### Table of shortest interatomic distance and density for elemental crystals

Here are shortest interatomic distance and density for 9 elemental crystals. The calculations used r2SCAN+rVV10 and were carried out in the unnamed code.

```
crystal         structure  shortest distance (Å)  density (g/cm³)
Bi                   R-3m                   3.07             9.78
Sb                   R-3m                   2.92             6.59
Ga                   Fmmm                   2.65             6.50
Cl                   Fmmm                   2.60             2.51
As                   R-3m                   2.52             5.67
As                   Cmce                   2.47             5.29
P        black phosphorus                   2.21             2.61
C                graphite                   1.42             2.29
C                    Fmmm                   1.42             2.26
```

Crystals with a higher density mostly have a larger shortest interatomic distance as well. As (Cmce) and Cl run against this tendency. The density of As (Cmce) is higher, at 5.29 g/cm³ against 2.51 g/cm³. Yet its shortest interatomic distance is smaller, at 2.47 Å against 2.60 Å.